# Calculated distance to the site's neighbours and change in volume per atom of point defects in crystals that contain tin

With r2SCAN+rVV10 in the unnamed plane-wave code, the distance to the site's neighbours and change in volume per atom were calculated for 13 point defects in crystals that contain tin. The table collects the results.

```
crystal,crystal structure,defect,mean distance to neighbours (Å),change in volume (%)
Ir5Sn7,I4mm,"Pt-doped, cell of 36 atoms",2.798,0.369
Ni4CuAuSn2,R-3m,25% Co,2.792,-0.401
HfSnSe2S2,P3m1,"As-doped, cell of 24 atoms",2.712,-0.090
CdSn5S6,Pm,"In-doped, cell of 24 atoms",2.676,-1.506
Hf2SnSe3S3,P3m1,"Pb-doped, cell of 36 atoms",2.676,0.762
Cu2ZnSnSe4,I-42m,"Cd-doped, cell of 32 atoms",2.619,2.877
CuAgHgSnTe4,I-4,"Pd-doped, cell of 40 atoms",2.603,0.286
CdAg2SnSeS3,Cm,"Mg-doped, cell of 32 atoms",2.487,0.602
Si5Ge7Sn2,R3m,"Ga-doped, cell of 42 atoms",2.442,0.088
SiSn6O8,F-43m,"Pb-doped, cell of 30 atoms",2.225,0.528
SnPb3O6,R-3,8.33% In,2.175,-0.886
Si2Ge3Sn,P3m1,12.5% B,2.171,-3.605
MgGeSn4O6,Pmm2,"F-doped, cell of 24 atoms",1.889,3.332
```

Sorting the entries by change in volume per atom does not put them in any recognisable order of distance to the site's neighbours. For the crystals that contain silicon, 3 in number, the mean change in volume per atom is -0.996 %. The rest come to 0.534 %.